The following 16 point defects in crystals that contain carbon were calculated with SevenNet-l3i5, using SevenNet. For each crystal the table shows the defect formation energy and maximum shift of a host atom.

```
crystal      crystal structure                                                defect  defect formation energy (eV)  max. shift of a host atom (Å)
SiC                zinc blende                      F interstitial, cell of 55 atoms                         1.634                          0.091
GeC                     P6_3mc            Ge vacancy (site 1 of 2), cell of 31 atoms                         6.228                          0.434
NbGaC2                  P6_3mc   C vacancy (next to 3 Ga and 1 Nb), cell of 31 atoms                        -1.496                          0.456
Si3GeSnC3                 P3m1            C vacancy (next to 1 Si), cell of 31 atoms                        -0.220                          0.172
Si4SnC5                     Cm            Si vacancy (site 3 of 4), cell of 29 atoms                         6.857                          0.341
Ge5C                      C2/m            Ge vacancy (site 2 of 5), cell of 23 atoms                         1.544                          0.332
ZrSiC2                     R3m                    C-on-Si antisite, cell of 28 atoms                         4.464                          0.445
Si4GeC2                    R3m                     Ge interstitial, cell of 43 atoms                         0.984                          1.807
TiTaNbC3                  P3m1                          Ti vacancy, cell of 23 atoms                         6.349                          0.101
CaCN2                     R-3m                     N-on-C antisite, cell of 32 atoms                         1.667                          0.065
Zr5Al2C3                  R-3m                      B interstitial, cell of 31 atoms                        -0.111                          0.095
Ti2NbCN2                  Amm2    Nb vacancy (next to 2 C and 4 N), cell of 23 atoms                         3.459                          0.174
Si4Ge2SnC3                  Cm                     Ge interstitial, cell of 31 atoms                         0.805                          2.069
Si4GeC                    P3m1  Si vacancy (next to 1 Ge and 3 Si), cell of 23 atoms                         0.910                          0.388
NbW2C2N                   P3m1                      N interstitial, cell of 25 atoms                         2.168                          0.602
Ti3Al2Mo3C4               P3m1            Ti vacancy (site 1 of 3), cell of 47 atoms                         4.252                          0.138
```

The maximum shift of a host atom ranges from 0.065 Å for the N-on-C antisite in CaCN2 to 2.069 Å for the Ge interstitial in Si4Ge2SnC3. We see no clear trend connecting the defect formation energy to the maximum shift of a host atom here. Compare the C vacancy in Si3GeSnC3 and the Nb vacancy in Ti2NbCN2. Their maximum shifts of a host atom are almost equal, 0.172 Å and 0.174 Å, while the defect formation energy is -0.220 eV for the C vacancy in Si3GeSnC3 and 3.459 eV for the Nb vacancy in Ti2NbCN2. The mean maximum shift of a host atom is 0.867 Å for the 6 crystals that contain germanium and 0.251 Å for all others.

We treat only neutral defects, and the defect energies assume that atoms are exchanged with the pure elements.